Calculations with revPBE in GPAW supply the band gap and maximum atomic spin moment of the 10 crystals that contain selenium gathered in the following table. Structural relaxation preceded these calculations and was done with PBE.

| crystal | band gap (eV) | max. spin moment of an atom (μB) |
|---|---|---|
| HfTiV2Se8 (Cmm2) | 0.00 | 1.3 |
| NaCrSeS (R3m) | 0.99 | 2.8 |
| Cr2CdSe4 (spinel) | 0.47 | 2.8 |
| Fe2SeS (P2_1/m) | 0.00 | 2.6 |
| CrAgSeS (R3m) | 0.17 | 2.8 |
| Hf2TiSe6 (Immm) | 0.00 | 0.5 |
| NaCrSe2 (R-3m) | 0.83 | 2.8 |
| Y2MnSe4 (spinel) | 0.64 | 4.2 |
| TaVSe5 (I4mm) | 0.00 | 0.9 |
| MgMnSe2 (Cm) | 1.03 | 4.3 |

Broadly, the band gap and the maximum atomic spin moment move in the same direction: the larger the one, the larger the other, with some exceptions. One exception is NaCrSeS: its band gap is larger than that of Y2MnSe4 (0.99 eV against 0.64 eV), yet its maximum atomic spin moment, 2.8 μB, is smaller than that of Y2MnSe4, 4.2 μB. Between Hf2TiSe6 and MgMnSe2 lies the full spread in maximum atomic spin moment, from 0.5 μB to 4.3 μB.

These calculations leave open whether all of the crystals can be made. Some of them exist only on paper.